### Calculated defect formation energy and outward shift of the neighbours for point defects in crystals that contain caesium

Here you find calculated defect formation energy and outward shift of the neighbours for 17 point defects in crystals that contain caesium. The method is MACE-MPA-0, and the program is MACE.

```
crystal,crystal structure,defect,defect formation energy (eV),mean outward shift of neighbours (Å)
CsYO2,P6_3/mmc,"O vacancy, cell of 31 atoms",6.122,0.118
CsKTeCl6,F-43m,"Cs vacancy, cell of 35 atoms",3.949,0.057
Cs2Rb2BrCl3,Pmm2,"Cl vacancy (next to 2 Br, 4 Cl, 4 Cs and 4 Rb), +0.8% biaxial strain in the (100) plane, cell of 31 atoms",3.389,-0.030
Cs3NbO8,I-42m,"Cs vacancy (12-fold site), cell of 47 atoms",3.201,0.082
CsOs2O6,Fd-3m,"Cs vacancy, cell of 35 atoms",3.139,0.033
CsPbBr3,I4/mcm,"Pb vacancy, cell of 29 atoms",3.045,-0.037
CsPt2Se3,R-3m,"Cs vacancy, cell of 23 atoms",2.318,-0.004
CsRb3H4,Pm-3m,"Rb vacancy, cell of 31 atoms",1.116,0.195
CsAuBr3,I4/mmm,"Au vacancy (4-fold site), cell of 29 atoms",0.932,0.204
Cs2SnI6,Fm-3m,"I vacancy, cell of 35 atoms",0.611,0.250
CsClO4,F-43m,"O vacancy, cell of 23 atoms",0.472,-0.772
Cs3RbCl4,Cmmm,"Rb-on-Cs antisite (site 2 of 2), cell of 32 atoms",0.079,-0.048
Cs2HgPdI6,I4/mmm,"Hg-on-Pd antisite, cell of 40 atoms",0.047,0.229
CsRbH2,R-3m,"Rb-on-Cs antisite, cell of 28 atoms",0.015,-0.080
CsCl,rock salt,"Cl vacancy, cell of 31 atoms",-0.156,0.105
Cs2Se5,P2_12_12_1,"Se vacancy (site 4 of 5), cell of 27 atoms",-0.534,0.385
CsHg2,cubic Laves,"Cs vacancy, cell of 23 atoms",-0.644,-0.018
```

Of all crystals in the table, the O vacancy in CsYO2 has the highest defect formation energy (6.122 eV). The Cs vacancy in CsHg2 has the lowest defect formation energy (-0.644 eV). In this table, defect formation energy and outward shift of the neighbours show no clear relation. Each defect is neutral. Its energy counts atoms that are exchanged with the pure elements.